## Crystals of space group R3m compared by density and lattice parameter a

The table lists the density and lattice parameter a of 14 crystals of space group R3m, calculated with MS0 in VASP 6.6.1. Mean atomic masses are taken from the formula and were not calculated.

```
crystal      density (g/cm³)   a (Å)  mean atomic mass (u)
KNbO3                  4.529  5.7026                 36.00
K2TaNbO6               5.711  5.6819                 44.80
SnTe                   6.489  4.4520                123.16
Ga2In2Sb3As            5.530  4.4060                101.16
In7As3P4               5.052  4.2441                 82.31
ZrPbPI                 6.242  4.1589                114.07
BaZrPI                 5.423  4.1456                 96.61
SrZrPI                 5.031  4.1098                 84.18
Ga2In2AsP3             4.678  4.0640                 67.12
CaZrPI                 4.640  4.0309                 72.29
GeSnSeS                5.255  3.9962                 75.59
Zn2HgS3                5.441  3.9245                 71.25
MgZn2S3                3.360  3.8835                 41.87
Ga2In2AsN3             6.245  3.5645                 60.75
```

There is no evident relation between mean atomic mass and lattice parameter a in these data. The lattice parameter a increases at every step of the series CaZrPI 4.0309 Å, SrZrPI 4.1098 Å, BaZrPI 4.1456 Å, where one element moves down a group. The lattice parameter a ranges from 3.5645 Å for Ga2In2AsN3 to 5.7026 Å for KNbO3.